For 13 films with (001) faces, the density of states near the Fermi level, mean nearest-neighbour distance and work function were calculated with PBE, using GPAW, and are summarised in the table.

```
crystal         crystal structure                     film  DOS within 0.2 eV of the Fermi level (states/eV per atom)  mean nearest-neighbour distance (Å)  work function (eV)
VPt2(001)                    Immm                   12.6 Å                                                        1.2                                 2.70                 5.2
V3Ni2Pt4(001)                   –  13 Å, Ni at the surface                                                        1.2                                 2.61                 4.7
SiC(001)                rock salt                   12.2 Å                                                        0.2                                 2.03                 4.6
Ge5Pb(001)                   C2/m                    9.8 Å                                                        0.3                                 2.57                 4.5
V2WGe6(001)                  C222                    6.6 Å                                                        1.2                                 2.57                 4.3
Fe2CuAuP2(001)                  –    8 Å, P at the surface                                                        1.1                                 2.71                 4.3
LuScSb2(001)                    –  12 Å, Lu at the surface                                                        0.2                                 2.95                 4.2
MgAl2Cu(001)                 Cmcm                    3.6 Å                                                        0.8                                 2.55                 4.1
Sc2AlAs3(001)                Immm                    5.7 Å                                                        0.5                                 2.66                 4.0
Mo(001)                         –   8 Å, Mo at the surface                                                        1.4                                 2.66                 3.9
Mn2Fe5(001)                     –  10 Å, Mn at the surface                                                        1.1                                 2.46                 3.8
MgZn(001)                    C2/m                    9.2 Å                                                        0.4                                 2.76                 3.7
Ti2W7(001)                      –  14 Å, Ti at the surface                                                        0.8                                 2.73                 3.5
```

A clear connection between the work function and the density of states near the Fermi level is not apparent in these data. A mean density of states near the Fermi level of 1.2 states/eV per atom is obtained for the 3 crystals that contain vanadium, compared with 0.7 states/eV per atom for the rest.